### Density and longitudinal speed of sound of crystals that contain bismuth

Here are calculated values for 7 crystals that contain bismuth, covering density and longitudinal speed of sound, obtained with r2SCAN+rVV10 using VASP 6.6.1.

| crystal | density (g/cm³) | longitudinal speed of sound (km/s) |
|---|---|---|
| PdBi2 (I4/mmm) | 11.7 | 2.649 |
| BaPbBi2 (P4/mmm) | 9.5 | 2.627 |
| YBi (rock salt) | 7.9 | 3.728 |
| InBi (zinc blende) | 7.1 | 2.889 |
| AlGaBiP (Pmm2) | 5.5 | 4.479 |
| KMnBi (P4/nmm) | 5.5 | 2.886 |
| Ca3BiN (Pm-3m) | 4.9 | 5.233 |

On the whole, a higher density goes along with a lower longitudinal speed of sound in this set. This does not hold for YBi and KMnBi: the density of YBi is higher (7.9 g/cm³ compared with 5.5 g/cm³), but its longitudinal speed of sound is higher, 3.728 km/s against 2.886 km/s. Looking at the longitudinal speed of sound, the extremes are Ca3BiN at 5.233 km/s and BaPbBi2 at 2.627 km/s.